# Computed values for crystals that contain silver: elastic constant C11 and Debye temperature

Here is what I got for 17 crystals that contain silver. The table lists their elastic constant C11 and Debye temperature, all calculated with PBE in the unnamed plane-wave code.

| crystal | structure | C11 (GPa) | elastic Debye temperature (K) |
|---|---|---|---|
| TiAg2MoO6 | P4/mmm | 352.4 | 505 |
| Ag4SO | P-43m | 58.6 | 58 |
| Al4Ni3Ag | R-3m | 200.4 | 443 |
| LiAgO | I4/mmm | 103.5 | 295 |
| Ag2Cl | CdI2 type | 60.0 | 165 |
| AgAu7 | Fm-3m | 154.7 | 159 |
| MgTiTlAg | F-43m | 98.6 | 241 |
| MgAg | CsCl type | 78.9 | 271 |
| Ag2F | CdI2 type | 92.7 | 194 |
| Ti2CuAg | P4mm | 167.4 | 370 |
| Ag2O | CdI2 type | 113.6 | 218 |
| AgNbO3 | Fd-3m | 171.2 | 404 |
| CaLa2CdAg4 | P4/mmm | 70.5 | 157 |
| AgInTe2 | I-42d | 47.6 | 157 |
| InAgS2 | I-42d | 64.7 | 211 |
| La2TlCdAg4 | P4/mmm | 73.8 | 130 |
| InNi2Ag | P4/mmm | 188.7 | 317 |

Crystals with a higher Debye temperature mostly have a higher elastic constant C11 as well, though not in every case. It doesn't hold for every pair. For MgAg I get a Debye temperature of 271 K and an elastic constant C11 of 78.9 GPa, for AgAu7 a Debye temperature of 159 K and an elastic constant C11 of 154.7 GPa, so MgAg has the higher Debye temperature but its elastic constant C11 is lower. I get the highest elastic constant C11 for TiAg2MoO6, 352.4 GPa, and the lowest elastic constant C11 for AgInTe2, 47.6 GPa. Taking only the 3 crystals that contain titanium, the average elastic constant C11 is 206.1 GPa. The remaining crystals average 105.6 GPa.